Below are heat capacity at 300 K and mean nearest-neighbour distance of 6 crystals of space group Pmmm. They come from PBEsol calculations run in VASP 6.6.1.

```
crystal  isobaric heat capacity at 300 K (J/(K·mol of atoms))  mean nearest-neighbour distance (Å)
TiTaAl2                                                    23                                2.791
TiTaW2                                                     25                                2.744
TiTaCu2                                                    25                                2.672
YScB4                                                      17                                2.073
ScHfB4                                                     16                                2.036
HfTiB4                                                     15                                1.977
```

The largest mean nearest-neighbour distance belongs to TiTaAl2. The smallest belongs to HfTiB4. On the whole, the heat capacity at 300 K follows the mean nearest-neighbour distance upward. TiTaAl2 and TiTaCu2 go against the tendency. The mean nearest-neighbour distance is larger for TiTaAl2, at 2.791 Å against 2.672 Å. Its heat capacity at 300 K is still lower, at 23 J/(K·mol of atoms) against 25 J/(K·mol of atoms).